## Computed minimum direct gap and electron affinity across sheets that contain selenium

For 7 sheets that contain selenium, the minimum direct gap and electron affinity were calculated with HSE03 using VASP 6.6.1. The results are given below. The calculations used structures previously relaxed with PBE.

| crystal | minimum direct gap (eV) | electron affinity (eV) |
|---|---|---|
| TiSn3SeS7 | 1.08 | 5.874 |
| SnSe2 | 1.60 | 5.223 |
| ZrSn3SeS7 | 1.21 | 5.816 |
| PtSnSe4 | 1.77 | 4.590 |
| GaSe | 2.58 | 3.724 |
| HfSn3SeS7 | 1.28 | 5.772 |
| Zr3Se5S | 1.82 | 4.989 |

As a rule, though with exceptions, the crystals with a larger electron affinity have a smaller minimum direct gap. The tendency does not hold for Zr3Se5S and PtSnSe4. The electron affinity of Zr3Se5S is larger, 4.989 eV against 4.590 eV, but its minimum direct gap, 1.82 eV, is larger than that of PtSnSe4, 1.77 eV.